### Calculated formation energy and mean nearest-neighbour distance of crystals of space group Pnma that contain phosphorus

We consider 15 crystals of space group Pnma that contain phosphorus. For each of them, formation energy and mean nearest-neighbour distance were calculated with MACE-MPA-0, using MACE 0.3.16.

```
crystal,formation energy (eV/atom),mean nearest-neighbour distance (Å)
Co2P,-0.54,2.1694
MgAgP,-0.28,2.5862
Na3PO4,-2.32,1.8233
AlSiP3,-0.27,2.2714
CoP,-0.60,2.1979
FeP,-0.63,2.1896
CrP,-0.56,2.3217
Li3PO4,-2.54,1.7096
TaFeP,-0.84,2.3495
CoWP,-0.46,2.2676
MnCoP,-0.67,2.2430
CoReP,-0.38,2.2046
MgAuP,-0.30,2.5320
MgCuP,-0.43,2.4873
Ag3PO4,-1.20,1.8533
```

Look at the column for the formation energy. Its largest entry, −0.27 eV/atom, is that of AlSiP3. Its smallest entry, −2.54 eV/atom, is that of Li3PO4. A tendency appears when we sort by the mean nearest-neighbour distance. As the mean nearest-neighbour distance becomes larger, the formation energy mostly becomes higher. An example against the trend is TaFeP compared with Co2P. With 2.3495 Å against 2.1694 Å, TaFeP has the larger mean nearest-neighbour distance. Its formation energy, however, is lower: −0.84 eV/atom against −0.54 eV/atom. Some crystals here contain oxygen, namely 3 of them. Their formation energy averages −2.02 eV/atom. The rest average −0.50 eV/atom. In the series MgCuP −0.43 eV/atom, MgAgP −0.28 eV/atom, MgAuP −0.30 eV/atom, one element steps down its group in the periodic table. The formation energy changes direction along the way.